**Table of degree of spin polarisation near the Fermi level, volume per atom and maximum atomic spin moment for crystals that contain aluminium**

The table lists the degree of spin polarisation near the Fermi level, volume per atom and maximum atomic spin moment of 6 crystals that contain aluminium, calculated with PBE in Quantum ESPRESSO 7.5.

```
crystal     structure  degree of spin polarisation (%)  volume per atom (Å³)  max. spin moment of an atom (μB)
MnAl2Cu        P4/mmm                             2.19                 13.24                              2.27
Mn2Al2GaPb       P4mm                            15.19                 16.99                              2.19
AlCo2Ag         P-6m2                            63.17                 13.40                              1.33
Al2Co2Cu         R-3m                            57.84                 12.75                              1.32
Nb2AlCo         F-43m                            41.37                 15.55                              0.89
Al2Ni3Pt3        Pmmm                            33.46                 13.25                              0.41
```

The degree of spin polarisation near the Fermi level and the volume per atom did not show any consistent trend with respect to each other in this set. Of the crystals in the table, Mn2Al2GaPb had the largest volume per atom (16.99 Å³) and Al2Co2Cu the smallest volume per atom (12.75 Å³).